For 8 crystals of space group P3m1 that contain arsenic, the band gaps were calculated with PBE, using GPAW. The results are collected in the following table. The calculations started from structures that had already been relaxed with LDA. Unlike the other columns, the mean atomic mass was not calculated but taken from the chemical formula.

```
crystal      mean atomic mass (u)  band gap (eV)
B3SbAsP                        43          0.426
Al6As5P                        47          1.352
B6Sb5As                        62          0.759
Ga6As5P                        69          0.911
Ga3SbAsP                       73          0.000
HfMoAsC                        90          0.000
Ga3In2AuAs6                    90          0.000
In6As5P                        91          0.000
```

Crystals with a higher mean atomic mass tended to have a smaller band gap. This did not hold for Ga6As5P and B3SbAsP. The mean atomic mass of Ga6As5P was higher (69 u against 43 u), while its band gap was larger (0.911 eV against 0.426 eV). The band gap decreased step by step along the series Al6As5P 1.352 eV, Ga6As5P 0.911 eV, In6As5P 0.000 eV, in which one element moved down its group and nothing else changed.